## Crystals that contain potassium: band gaps

The table below lists the band gaps of 7 crystals that contain potassium, as calculated with r2SCAN in GPAW 26.7.0. Unlike the other columns, the mean atomic mass is not calculated but obtained from the formula of each crystal.

```
crystal            band gap (eV)  mean atomic mass (u)
Cs2KInI6 (Fm-3m)           1.713                   118
KSn2BiO6 (P4/mmm)          2.435                    58
KZn2Ga (F-43m)             0.000                    60
KTaCu2Se4 (Ama2)           1.878                    83
KPbP (Imma)                0.000                    92
K2AgSbI6 (Fm-3m)           0.534                   107
K2ZrMoO6 (P4/mmm)          0.000                    36
```

No consistent connection between the mean atomic mass and the band gap can be discerned in these data.